The defect formation energy, maximum shift of a host atom and outward shift of the neighbours given below for 10 point defects in crystals that contain molybdenum come from calculations with PET-OMat-S+D3(BJ) in UPET.

| crystal | crystal structure | defect | defect formation energy (eV) | max. shift of a host atom (Å) | mean outward shift of neighbours (Å) |
|---|---|---|---|---|---|
| W3MoS8 | P-6m2 | S vacancy (site 1 of 4), cell of 47 atoms | 3.6 | 0.0 | -0.030 |
| WMoSe4 | P-6m2 | Se vacancy (next to 3 Mo), −1.2% biaxial strain in the (0001) plane, cell of 23 atoms | 3.2 | 0.0 | -0.022 |
| WMoSe2S2 | P3m1 | S vacancy (next to 3 Mo), cell of 23 atoms | 3.6 | 0.1 | -0.010 |
| WMoSeS3 | P3m1 | Se-on-Mo antisite, cell of 24 atoms | 5.3 | 0.2 | 0.119 |
| Mo2Se3S | P3m1 | S-on-Mo antisite (next to 3 S and 3 Se), cell of 24 atoms | 5.3 | 0.1 | 0.071 |
| Mo4SeS7 | Pm | S vacancy (site 5 of 7), cell of 23 atoms | 3.4 | 0.1 | -0.002 |
| W2Mo2SeS7 | Pm | W-on-Mo antisite (next to 6 S), cell of 24 atoms | 0.2 | 0.0 | 0.003 |
| WMoS4 | P-6m2 | S vacancy (next to 3 Mo), −3% biaxial strain in the (0001) plane, cell of 23 atoms | 3.1 | 0.0 | -0.014 |
| WMoSe3S | P3m1 | S-on-W antisite, cell of 24 atoms | 4.1 | 0.1 | 0.059 |
| W2Mo2Se3S5 | P3m1 | Se-on-S antisite (site 3 of 5), cell of 36 atoms | 0.6 | 0.0 | 0.041 |

There is a general tendency for the defect formation energy to be higher where the maximum shift of a host atom is larger. The S vacancy in Mo4SeS7 and the S vacancy in W3MoS8 go against this tendency: with a maximum shift of a host atom of 0.1 Å, the S vacancy in Mo4SeS7 exceeds the S vacancy in W3MoS8 (0.0 Å) in this respect, yet its defect formation energy, 3.4 eV, is lower than that of the S vacancy in W3MoS8, 3.6 eV.